The values below are density and mean nearest-neighbour distance of 11 crystals of three elements, computed with PBE+D3(BJ) as implemented in the unnamed code. Mean atomic masses are taken from the formulas, while all other values are calculated.

| crystal | density (g/cm³) | mean nearest-neighbour distance (Å) | mean atomic mass (u) |
|---|---|---|---|
| TaFeSe4 (Cm) | 7.756 | 2.441 | 92.1 |
| AuBSe2 (P3m1) | 7.983 | 2.264 | 91.4 |
| Hf2Se3S3 (Pm) | 6.694 | 2.449 | 86.3 |
| ZrTiSe4 (P-4m2) | 5.710 | 2.617 | 75.8 |
| ZrHf3O8 (I-42m) | 9.319 | 2.069 | 62.9 |
| Ga4TeS3 (P3m1) | 4.434 | 2.414 | 62.8 |
| VMo3S8 (Imm2) | 4.850 | 2.374 | 49.6 |
| SiSeS (Ima2) | 3.011 | 2.195 | 46.4 |
| VMoS4 (Pmma) | 4.540 | 2.351 | 45.9 |
| ScGaN2 (P-4m2) | 4.592 | 2.011 | 35.7 |
| B7SbN8 (P-6m2) | 3.005 | 1.602 | 19.3 |

Most crystals with a higher mean atomic mass also show a larger mean nearest-neighbour distance, although the pattern is not strict. The tendency does not hold for AuBSe2 and Ga4TeS3. With 91.4 u against 62.8 u, AuBSe2 leads in mean atomic mass, while its mean nearest-neighbour distance of 2.264 Å is smaller than the 2.414 Å of Ga4TeS3. Of all entries, ZrTiSe4 has the largest mean nearest-neighbour distance, 2.617 Å, and B7SbN8 the smallest, 1.602 Å.